### Density, mean nearest-neighbour distance and formation energy of crystals that contain tungsten

Below are calculated density, mean nearest-neighbour distance and formation energy for 13 crystals that contain tungsten. Method: LAK, program: VASP 6.6.1. The mean atomic mass is simply taken from each formula and isn't part of the calculated results.

| crystal | structure | density (g/cm³) | mean nearest-neighbour distance (Å) | formation energy (eV/atom) | mean atomic mass (u) |
|---|---|---|---|---|---|
| W2SiGeO8 | C2/m | 8.28 | 1.845 | -2.1356 | 49.7 |
| Ca2WTeO8 | I-4 | 5.38 | 1.928 | -2.5040 | 43.3 |
| Sr2WTeO8 | I-4 | 5.65 | 1.949 | -2.5195 | 51.2 |
| Al3WN2 | Imm2 | 7.08 | 1.959 | -0.1824 | 48.8 |
| Ba2WTeO8 | I-4 | 5.73 | 1.974 | -2.5038 | 59.5 |
| TaWC | P3m1 | 15.62 | 2.155 | -0.3500 | 125.6 |
| TiWC2 | Pmm2 | 9.77 | 2.189 | -0.0710 | 63.9 |
| W2Si3Ge | Amm2 | 10.41 | 2.609 | -0.0833 | 87.4 |
| TiW2MoSi5 | Cm | 8.50 | 2.611 | -0.2128 | 72.4 |
| W3Mo2 | I4/mmm | 15.22 | 2.762 | 0.0034 | 148.7 |
| WSb2 | Pnnm | 9.92 | 2.791 | 0.5180 | 142.5 |
| AuW | CsCl type | 18.61 | 2.805 | 1.0590 | 190.4 |
| TaW | P4/nmm | 17.23 | 2.806 | -0.0643 | 182.4 |

Mean nearest-neighbour distance and mean atomic mass tend to move together here. The crystals with a larger mean nearest-neighbour distance mostly show a higher mean atomic mass. TiW2MoSi5 and TaWC go against this. TiW2MoSi5 has the larger mean nearest-neighbour distance of the two (2.611 Å against 2.155 Å), yet its mean atomic mass is lower: 72.4 u against 125.6 u. The largest mean nearest-neighbour distance belongs to TaW (2.806 Å), the smallest to W2SiGeO8 (1.845 Å). Look at TaWC and TiWC2: mean nearest-neighbour distance of 2.155 Å and 2.189 Å, nearly equal, mean atomic mass of 125.6 u and 63.9 u, clearly not. Ca2WTeO8 1.928 Å, Sr2WTeO8 1.949 Å, Ba2WTeO8 1.974 Å: a step down the group each time, and each time a rise in the mean nearest-neighbour distance.